The table lists the density of states near the Fermi level and work function of 10 films with (001) faces, calculated with PBE in GPAW.

```
crystal         crystal structure                     film  DOS within 0.2 eV of the Fermi level (states/eV per atom)  work function (eV)
Au(001)                         –  12 Å, Au at the surface                                                       0.29                4.88
ScAu2(001)                 I4/mmm                   13.2 Å                                                       0.72                4.78
Ru3Mo2(001)                     –  10 Å, Mo at the surface                                                       1.22                4.71
In2Ni3Sb2(001)               C2/m                   15.4 Å                                                       0.58                4.41
VC(001)                 rock salt                   18.8 Å                                                       0.57                4.25
Ti(001)                       fcc                   10.3 Å                                                       1.98                3.97
Zr3Nb2C5(001)                   –  12 Å, Nb at the surface                                                       0.18                3.81
In(001)                       bcc                   13.3 Å                                                       0.64                3.80
TaV2B3(001)                     –   9 Å, Ta at the surface                                                       0.38                3.78
HfN(001)                rock salt                   11.3 Å                                                       0.31                2.28
```

The work function is largest for Au(001) (4.88 eV) and smallest for HfN(001) (2.28 eV). In this table, the density of states near the Fermi level and the work function vary largely independently of each other.